The transverse speed of sound and elastic constant C44 of crystals that contain molybdenum

The table below lists the transverse speed of sound and elastic constant C44 of 17 crystals that contain molybdenum, all calculated with PET-OMat-S in UPET.

| crystal | transverse speed of sound (km/s) | C44 (GPa) |
|---|---|---|
| MoTe2 (Pa-3) | 1.890 | 20 |
| Al10CuMo (R-3) | 2.832 | 21 |
| TiMo2 (I4/mmm) | 2.670 | 46 |
| MoPbO3 (cubic perovskite) | 2.224 | 51 |
| TiNbAlMo (F-43m) | 2.433 | 57 |
| WMoO6 (P6/mmm) | 4.574 | 57 |
| TiTaMo (P3m1) | 2.155 | 64 |
| Zn6Mo (Fm-3m) | 2.754 | 67 |
| NbMo3 (Fm-3m) | 3.088 | 74 |
| AlMo3 (Fm-3m) | 2.548 | 87 |
| CoNi2Mo2Si4 (P3m1) | 2.890 | 90 |
| WMo8 (I4/mmm) | 3.217 | 99 |
| TiNi4Mo (F-43m) | 3.292 | 102 |
| Ni2Mo3Si10 (I4/mmm) | 4.321 | 114 |
| RuMo (P4/mmm) | 3.054 | 136 |
| Ta2WMoN4 (P-6m2) | 3.632 | 154 |
| Ta2Mo3CN4 (P3m1) | 4.055 | 163 |

There is a general tendency for the elastic constant C44 to be higher where the transverse speed of sound is higher. WMoO6 and RuMo are a case where the tendency fails, since WMoO6 has the higher transverse speed of sound (4.574 km/s compared with 3.054 km/s) but an elastic constant C44 that is lower (57 GPa compared with 136 GPa). The mean transverse speed of sound is 3.808 km/s for the 3 crystals that contain tungsten and 2.872 km/s for all the others. Looking at the transverse speed of sound, the two ends of the range are WMoO6 at 4.574 km/s and MoTe2 at 1.890 km/s. Although the transverse speed of sound of NbMo3 (3.088 km/s) is very close to that of RuMo (3.054 km/s), the elastic constant C44 is quite different: 74 GPa against 136 GPa.

It should be remembered that these calculations cannot tell us whether every one of these crystals can be made. Some are known only on paper.